What follows is a table of 10 films with (100) faces that contain tellurium together with their mean nearest-neighbour distance and density of states near the Fermi level. The values are not measured but calculated, using PBE as implemented in VASP.

```
crystal         crystal structure                     film  mean nearest-neighbour distance (Å)  DOS within 0.2 eV of the Fermi level (states/eV per atom)
HfSiTe(100)                P4/nmm                    9.1 Å                                 2.71                                                       0.56
ZrWTe8(100)                  P422                   13.2 Å                                 2.87                                                       0.58
Ir3Te4S2(100)                   –   10 Å, S at the surface                                 2.52                                                       0.68
Ti2TeO3(100)                    –   9 Å, Te at the surface                                 2.05                                                       0.42
HfWTe8(100)                  P422                   13.2 Å                                 2.86                                                       0.57
PrSbTe(100)                P4/nmm                    4.4 Å                                 3.03                                                       1.76
Ir3Te4Se2(100)                  –  10 Å, Se at the surface                                 2.58                                                       0.68
CuBiTeO(100)               P4/nmm                    4.1 Å                                 2.29                                                       0.14
TaNbTeC(100)                 Imm2                    8.0 Å                                 2.31                                                       0.53
IrTe2(100)                      –  10 Å, Te at the surface                                 2.61                                                       0.51
```

The mean nearest-neighbour distance and the density of states near the Fermi level tend to go together: where the mean nearest-neighbour distance is larger, the density of states near the Fermi level is mostly higher as well. The tendency does not hold everywhere. Compared with Ir3Te4S2(100), HfSiTe(100) has the larger mean nearest-neighbour distance (2.71 Å against 2.52 Å) but a density of states near the Fermi level that is lower, 0.56 states/eV per atom against 0.68 states/eV per atom.